**Table: band gaps of crystals of space group I4_1/amd**

Calculated band gaps for 6 crystals of space group I4_1/amd are tabulated here. Method: TASK, program: GPAW. Relaxation was done separately, with HSE06, ahead of these calculations. The atomic mass column is taken from the formula and was not calculated.

| crystal | mean atomic mass (u) | band gap (eV) |
|---|---|---|
| ZrSiSe4 | 72.53 | 1.664 |
| BaCu2O2 | 59.28 | 2.148 |
| TiO2 | 26.62 | 3.057 |
| BiVO4 | 53.99 | 3.228 |
| HfGeO4 | 52.52 | 6.260 |
| HfSiO4 | 45.10 | 6.879 |

Of all entries, HfSiO4 has the largest band gap at 6.879 eV, while ZrSiSe4 has the smallest at 1.664 eV. The band gap tends to fall as the mean atomic mass rises, with some exceptions. Not every pair follows this. For HfGeO4 the mean atomic mass is 52.52 u, for TiO2 it is 26.62 u, yet the band gap of HfGeO4, at 6.260 eV, is larger than the 3.057 eV of TiO2.